### The volume per atom and maximum atomic spin moment of crystals that contain iridium

The 13 crystals that contain iridium in the following table are characterised by their volume per atom and maximum atomic spin moment, each value being the result of a calculation with PBEsol in the unnamed code. Calculations of this kind do not show whether all of these crystals can actually be made, and some of them exist only on paper.

| crystal | volume per atom (Å³) | max. spin moment of an atom (μB) |
|---|---|---|
| Ni2Pt3Ir5 (Cm) | 13.715 | 0.294 |
| CoIr3W2 (R-3m) | 14.287 | 0.895 |
| Mn3CoIr2Ge6 (Cmmm) | 15.194 | 1.860 |
| Co6PdIr (Pmm2) | 11.607 | 1.783 |
| MnCrIr6Si8 (R3) | 12.959 | 1.567 |
| AlCoNiIr (Pmmm) | 11.986 | 1.080 |
| MnFe2Ni5Ir4 (Pmmm) | 11.972 | 2.746 |
| Na2IrO3 (C2/m) | 11.252 | 0.438 |
| Ir3WO8 (Immm) | 10.748 | 0.327 |
| CeYIr6B4 (P6/mmm) | 13.302 | 0.109 |
| AlCoCuIr (I-4m2) | 12.379 | 1.354 |
| Mn2NiIr (C2/m) | 11.845 | 2.199 |
| Co2CuAg2Ir7 (Pm) | 13.678 | 1.557 |

Among these crystals the volume per atom is largest for Mn3CoIr2Ge6, at 15.194 Å³, and smallest for Ir3WO8, at 10.748 Å³. If one sets the volume per atom against the maximum atomic spin moment, no consistent pattern emerges for these crystals.